For 9 elemental crystals, the mean nearest-neighbour distance, density of states near the Fermi level, Fermi velocity and density were calculated with PBE, using CP2K 2026.2, and are collected in the following table.

```
crystal,structure,mean nearest-neighbour distance (Å),DOS within 0.2 eV of the Fermi level (states/eV per atom),mean Fermi velocity (×10⁵ m/s),density (g/cm³)
Ir,hcp,2.7286,1.196,5.33,22.03
Ru,fcc,2.6958,1.111,6.72,12.11
Pd,I4/mmm,2.7372,1.609,3.90,11.32
Bi,hcp,3.5404,0.615,12.39,10.85
Ag,bcc,2.8709,0.286,13.90,9.83
Co,bcc,2.4322,1.402,3.48,8.84
V,hcp,2.6150,1.779,3.17,6.07
Al,bcc,2.7958,0.426,16.35,2.66
Na,hcp,3.7200,0.468,10.36,1.02
```

The largest mean nearest-neighbour distance in the table is found for Na (3.7200 Å), and the smallest for Co (2.4322 Å). Where the Fermi velocity is higher, the mean nearest-neighbour distance is mostly larger too. This does not hold for Al and Na. The Fermi velocity of Al is higher (16.35 ×10⁵ m/s against 10.36 ×10⁵ m/s), but its mean nearest-neighbour distance is smaller, at 2.7958 Å against 3.7200 Å.